**Single layers: effective electron mass and energy above the bulk**

For 9 single layers, the table gives the effective electron mass and energy above the bulk. These are calculated values, obtained with PBE+D3(BJ) in GPAW.

| crystal | electron mass (mₑ) | energy above the bulk (J/m²) |
|---|---|---|
| HgI2 | 0.45 | 0.23 |
| In4TeSe2S | 0.20 | 0.30 |
| In3Se2S | 0.20 | 0.30 |
| Zn2PBr | 0.24 | 0.30 |
| SnS2 | 0.38 | 0.31 |
| Hf2TiSnS8 | 0.36 | 0.39 |
| ZrHfTiS6 | 0.50 | 0.43 |
| CdMoTeO6 | 1.11 | 0.52 |
| Ti2CO2 | 0.48 | 0.56 |

There is a general tendency for a larger effective electron mass to go with a higher energy above the bulk. Do not expect it to hold for every pair. Compare HgI2 with In4TeSe2S. The effective electron mass is 0.45 mₑ for HgI2 and 0.20 mₑ for In4TeSe2S, so HgI2 has the larger effective electron mass. Even so, its energy above the bulk is lower: 0.23 J/m² against 0.30 J/m². At 0.56 J/m², Ti2CO2 tops the table in energy above the bulk, while HgI2 sits at the bottom with 0.23 J/m².